### Crystals that contain tellurium and their density of states near the Fermi level, maximum zone-centre phonon frequency without LO shift and formation energy

Below are 12 crystals that contain tellurium. Their density of states near the Fermi level, maximum zone-centre phonon frequency without LO shift and formation energy were calculated with rVV10. The program was the unnamed code.

```json
[
  {"crystal": "Sr2Bi2Te5 (P-3m1)", "DOS within 0.2 eV of the Fermi level (states/eV per atom)": 1.0, "max. phonon at Γ, no LO shift (cm⁻¹)": 131, "formation energy (eV/atom)": -0.6063},
  {"crystal": "PtSnTe4 (P-3m1)", "DOS within 0.2 eV of the Fermi level (states/eV per atom)": 0.5, "max. phonon at Γ, no LO shift (cm⁻¹)": 151, "formation energy (eV/atom)": -0.2304},
  {"crystal": "Ga2Ge2Te5 (P-3m1)", "DOS within 0.2 eV of the Fermi level (states/eV per atom)": 0.4, "max. phonon at Γ, no LO shift (cm⁻¹)": 164, "formation energy (eV/atom)": -0.1233},
  {"crystal": "HfPdTe4 (P2/m)", "DOS within 0.2 eV of the Fermi level (states/eV per atom)": 0.5, "max. phonon at Γ, no LO shift (cm⁻¹)": 167, "formation energy (eV/atom)": -0.4330},
  {"crystal": "Hf3Te5Se (R3)", "DOS within 0.2 eV of the Fermi level (states/eV per atom)": 0.2, "max. phonon at Γ, no LO shift (cm⁻¹)": 181, "formation energy (eV/atom)": -0.8402},
  {"crystal": "Zr3Te5Se (R3)", "DOS within 0.2 eV of the Fermi level (states/eV per atom)": 0.3, "max. phonon at Γ, no LO shift (cm⁻¹)": 210, "formation energy (eV/atom)": -0.9171},
  {"crystal": "AlPbTe3 (P-31m)", "DOS within 0.2 eV of the Fermi level (states/eV per atom)": 0.8, "max. phonon at Γ, no LO shift (cm⁻¹)": 223, "formation energy (eV/atom)": -0.1192},
  {"crystal": "Zr2TiTe6 (C2/m)", "DOS within 0.2 eV of the Fermi level (states/eV per atom)": 0.4, "max. phonon at Γ, no LO shift (cm⁻¹)": 224, "formation energy (eV/atom)": -0.7673},
  {"crystal": "Sc2GeTe4 (R3m)", "DOS within 0.2 eV of the Fermi level (states/eV per atom)": 0.2, "max. phonon at Γ, no LO shift (cm⁻¹)": 234, "formation energy (eV/atom)": -0.8411},
  {"crystal": "Hf2TeSe2S (P3m1)", "DOS within 0.2 eV of the Fermi level (states/eV per atom)": 0.2, "max. phonon at Γ, no LO shift (cm⁻¹)": 281, "formation energy (eV/atom)": -1.2389},
  {"crystal": "V2TeSe2S (P3m1)", "DOS within 0.2 eV of the Fermi level (states/eV per atom)": 0.6, "max. phonon at Γ, no LO shift (cm⁻¹)": 327, "formation energy (eV/atom)": -0.6153},
  {"crystal": "ReTeS (R3m)", "DOS within 0.2 eV of the Fermi level (states/eV per atom)": 0.9, "max. phonon at Γ, no LO shift (cm⁻¹)": 353, "formation energy (eV/atom)": -0.0146}
]
```

- Crystals with a higher density of states near the Fermi level mostly have a higher formation energy as well.
- The tendency does not hold for V2TeSe2S and Ga2Ge2Te5. The density of states near the Fermi level of V2TeSe2S is 0.6 states/eV per atom, that of Ga2Ge2Te5 is 0.4 states/eV per atom. The formation energy of V2TeSe2S is -0.6153 eV/atom, that of Ga2Ge2Te5 is -0.1233 eV/atom, so it is lower for V2TeSe2S.
- 3 crystals in the table contain hafnium. Their mean density of states near the Fermi level is 0.3 states/eV per atom. The mean for the others is 0.6 states/eV per atom.